# Calculated effective electron mass and effective hole mass of crystals of space group Cm

The effective electron mass and effective hole mass shown here for 14 crystals of space group Cm were not measured but calculated, with PBE as implemented in SIESTA 5.4.2.

| crystal | electron mass (mₑ) | hole mass (mₑ) |
|---|---|---|
| ScAl2In3N6 | 0.176 | 1.348 |
| Ga7InAs3P5 | 0.062 | 0.143 |
| ScAlInN3 | 0.242 | 1.520 |
| Ca2ZnCdO4 | 0.318 | 0.962 |
| InAlN2 | 0.156 | 0.366 |
| Mg6Al3GaO12 | 0.324 | 2.371 |
| Sc2AlInO6 | 0.412 | 3.229 |
| HfSi4C5 | 0.598 | 0.942 |
| YSc4B2N7 | 1.259 | 0.896 |
| AlGa3O6 | 0.261 | 4.342 |
| Sc4InB2N7 | 0.661 | 0.623 |
| ScAl2GaN4 | 0.275 | 1.673 |
| K2BrClO6 | 0.982 | 1.808 |
| Si4SnC5 | 0.296 | 0.613 |

- The effective electron mass did not follow the effective hole mass in any recognizable way among these crystals.
- Of the crystals in the table, AlGa3O6 had the largest effective hole mass, at 4.342 mₑ, and Ga7InAs3P5 the smallest, at 0.143 mₑ.
- Among the crystals in the table, 5 contain oxygen. Their mean effective hole mass was 2.542 mₑ, while that of the others was 0.903 mₑ.